The density and volume per atom shown for these 16 crystals that contain tellurium are calculated values, obtained with PBE in the unnamed code. One column stands apart: the mean atomic mass follows from the composition, not from the calculations.

| crystal | structure | mean atomic mass (u) | density (g/cm³) | volume per atom (Å³) |
|---|---|---|---|---|
| RbNa3Te2 | I4/mmm | 68 | 2.15 | 52.62 |
| K3TeH | P4/mmm | 49 | 1.76 | 46.35 |
| BeTe | P4_2/mbc | 68 | 3.27 | 34.73 |
| NbSnTe4 | P4/mmm | 120 | 5.78 | 34.55 |
| ScGaTe3 | R-3m | 99 | 4.82 | 34.31 |
| SnTe | P4/nmm | 123 | 6.02 | 33.96 |
| GaTeCl3 | cubic perovskite | 61 | 2.98 | 33.83 |
| BiTe | P4mm | 168 | 8.52 | 32.79 |
| Na3ScTe | P4mm | 48 | 2.51 | 32.00 |
| BBiTe3 | P4/mmm | 121 | 6.60 | 30.34 |
| Nb3MoTe8 | P-6m2 | 116 | 6.80 | 28.41 |
| Hf5Te | P4/mmm | 170 | 10.81 | 26.12 |
| TiTe2 | P6/mmm | 101 | 6.64 | 25.26 |
| NbTe | P6/mmm | 110 | 7.70 | 23.79 |
| Cd2TeO3 | P6/mmm | 67 | 7.27 | 15.25 |
| Ta3TeH2 | P-3m1 | 112 | 13.55 | 13.73 |

Sorting the table by density reveals a broad trend: crystals with a higher density mostly have a smaller volume per atom. NbSnTe4 and Na3ScTe do not fit the pattern. The density of NbSnTe4, 5.78 g/cm³, is higher than that of Na3ScTe, 2.51 g/cm³, but its volume per atom is larger: 34.55 Å³ versus 32.00 Å³. NbSnTe4 packs its atoms less tightly than Na3ScTe does, yet it is the denser crystal. The explanation lies in the mean atomic mass, 120 u for NbSnTe4 and 48 u for Na3ScTe. Divided by the volume per atom, the heavier atoms give NbSnTe4 the higher density. BiTe and TiTe2 likewise do not follow the rule. The density of BiTe is 8.52 g/cm³ and thus higher than that of TiTe2 at 6.64 g/cm³, whereas the volume per atom of BiTe, 32.79 Å³, is larger than that of TiTe2, 25.26 Å³. Density is mean atomic mass over volume per atom. For BiTe the mass term wins: its atoms average 168 u against 101 u for TiTe2, which more than makes up for its larger volume per atom and makes it the denser of the two. The largest volume per atom in the table belongs to RbNa3Te2, at 52.62 Å³, and the smallest volume per atom to Ta3TeH2, at 13.73 Å³.